Worked example: the Drude plasma energy and maximum zone-centre phonon frequency without LO shift of crystals of two elements

The table below lists the Drude plasma energy and maximum zone-centre phonon frequency without LO shift of 8 crystals of two elements. All values were calculated with PBEsol in VASP 6.6.1.

```
crystal     structure  Drude plasma energy (eV)  max. phonon at Γ, no LO shift (cm⁻¹)
Al2Ni            Cmcm                     5.868                                419.45
Fe3Pt      Cu3Au type                     6.181                                291.86
NbFe3           Fm-3m                     3.849                                247.46
Sc3In      Cu3Au type                     3.180                                231.78
NiW            P4/mmm                     6.479                                225.52
ScRu        CsCl type                     7.511                                220.41
ZnPt3      Cu3Au type                     6.466                                199.04
In2Au    antifluorite                     7.390                                119.66
```

The maximum zone-centre phonon frequency without LO shift ranges from 119.66 cm⁻¹ for In2Au to 419.45 cm⁻¹ for Al2Ni. Broadly speaking, the maximum zone-centre phonon frequency without LO shift decreases as the Drude plasma energy increases in this set, so that a higher Drude plasma energy generally means a lower maximum zone-centre phonon frequency without LO shift. The tendency does not hold for every pair. Compare Al2Ni and Sc3In: Al2Ni has the higher Drude plasma energy (5.868 eV against 3.180 eV), while its maximum zone-centre phonon frequency without LO shift is higher (419.45 cm⁻¹ against 231.78 cm⁻¹).